# Crystals of three elements, calculated longitudinal speed of sound and mean nearest-neighbour distance

Below are longitudinal speed of sound and mean nearest-neighbour distance for 14 crystals of three elements. These are calculated values, obtained with SevenNet-0 in SevenNet 0.13.0.

| crystal | longitudinal speed of sound (km/s) | mean nearest-neighbour distance (Å) |
|---|---|---|
| ScAlO3 (Imma) | 8.9 | 1.934 |
| Al3InO6 (Cm) | 7.4 | 1.833 |
| InFeO3 (R-3) | 6.4 | 2.038 |
| V3CdN (Pm-3m) | 6.3 | 2.159 |
| MgZn4O5 (Cm) | 6.0 | 1.998 |
| AlFeNi6 (P4/mmm) | 5.7 | 2.493 |
| Re2WMo5 (P-4m2) | 5.6 | 2.584 |
| Nb6CoRh (Pm-3) | 5.5 | 2.608 |
| MnAl2Ir (P4/mmm) | 5.3 | 2.597 |
| TaAg2Pt2 (Cm) | 4.0 | 2.747 |
| K2CdH4 (I4/mmm) | 3.7 | 2.202 |
| CsBaH3 (cubic perovskite) | 2.8 | 2.763 |
| CsTlBr3 (cubic perovskite) | 2.4 | 3.181 |
| TlPbBr3 (Pnma) | 1.8 | 3.150 |

- The mean nearest-neighbour distance ranges from 1.833 Å for Al3InO6 to 3.181 Å for CsTlBr3.
- In most cases, the crystal with the larger mean nearest-neighbour distance has the lower longitudinal speed of sound.
- Nb6CoRh and K2CdH4 go against this tendency. Nb6CoRh has the larger mean nearest-neighbour distance of the two (2.608 Å against 2.202 Å). Yet its longitudinal speed of sound is higher: 5.5 km/s against 3.7 km/s.